**Results for crystals that contain strontium: volume per atom and maximum atomic spin moment**

Below are calculated volume per atom and maximum atomic spin moment for 10 crystals that contain strontium. The values come from PBE+U calculations run in VASP.

| crystal | structure | volume per atom (Å³) | max. spin moment of an atom (μB) |
|---|---|---|---|
| SrLiMn2F8 | I422 | 13.48 | 4.32 |
| Sr4NbFeO8 | Cmmm | 14.56 | 4.29 |
| Ba2SrMn2O6 | I4/mmm | 15.20 | 3.91 |
| SrFe3Ge4O12 | C2 | 12.90 | 3.75 |
| Sr3Ti2MnO9 | P6_3/mmc | 12.33 | 3.02 |
| BaSr2Mn3O9 | P6_3/mmc | 12.25 | 3.00 |
| SrCrB3O7 | Cmme | 9.39 | 2.95 |
| SrCrInF6 | P-31c | 17.25 | 2.91 |
| Sr3V3B2O12 | P-62m | 12.31 | 1.05 |
| CsSr2V3O10 | P4/mmm | 13.67 | 0.00 |

There is no clear relation between maximum atomic spin moment and volume per atom in this table. In the table, CsSr2V3O10 has the smallest maximum atomic spin moment, 0.00 μB, and SrLiMn2F8 the largest, 4.32 μB. SrCrB3O7 and SrCrInF6 are close in maximum atomic spin moment, at 2.95 μB and 2.91 μB, yet their volume per atom differs markedly, 9.39 Å³ for SrCrB3O7 and 17.25 Å³ for SrCrInF6.